**Ionisation energy, electron affinity and band gap computed for a set of films with (010) faces that contain selenium**

We calculated ionisation energy, electron affinity and band gap for 16 films with (010) faces that contain selenium. All values come from HSE06 calculations carried out in VASP. The geometries of the crystals come from an earlier relaxation with PBE.

```
crystal           crystal structure                    film  ionisation energy (eV)  electron affinity (eV)  band gap (eV)
Ge3TeSeS(010)                    Cm                   4.0 Å                     5.4                   3.805          1.631
Sc2GeTe2Se2(010)               Imm2                   8.7 Å                     5.3                   3.816          1.446
Sc2GeTe3Se(010)                Imm2                   8.8 Å                     5.0                   3.729          1.229
CuSbSe2(010)                   Pnma                  10.1 Å                     5.6                   4.444          1.163
GeSe2(010)                     Fdd2                  22.1 Å                     6.4                   4.441          1.979
Ge5Te3SeS(010)                   Cm                   8.2 Å                     5.2                   3.895          1.322
Sb4Te3Se3(010)                 C2/m                   8.3 Å                     5.3                   3.854          1.470
Sc2Se3(010)                    Pnma                   3.8 Å                     6.8                   3.691          3.148
Cd3TeSeS(010)                    Cm                   8.8 Å                     6.2                   3.920          2.305
Si2SeC2O7(010)                    –  8 Å, Se at the surface                     6.8                   3.191          3.578
Cd5Te3Se2(010)                   Cm                   6.9 Å                     6.0                   3.737          2.220
Pb6SeS5(010)                   C2/m                  19.2 Å                     4.7                   3.927          0.781
Sb2Te2Se(010)                    Pm                  10.5 Å                     5.1                   4.557          0.578
Na2Au2TeSe(010)                Amm2                   9.3 Å                     5.8                   2.911          2.854
Si4SeO7(010)                      –  9 Å, Se at the surface                     6.3                   4.589          1.731
BiSeI(010)                     Pnma                   4.2 Å                     6.6                   3.787          2.780
```

In most pairs of crystals, the one with the larger band gap also has the higher ionisation energy. The comparison of Na2Au2TeSe(010) with GeSe2(010) runs against the tendency: the band gap of Na2Au2TeSe(010) is larger (2.854 eV against 1.979 eV), whereas its ionisation energy is lower (5.8 eV against 6.4 eV). The same kind of deviation appears for Sc2GeTe2Se2(010) and CuSbSe2(010). With 1.446 eV, Sc2GeTe2Se2(010) has the larger band gap of the two (against 1.163 eV for CuSbSe2(010)), and yet its ionisation energy of 5.3 eV is lower than the value of 5.6 eV for CuSbSe2(010).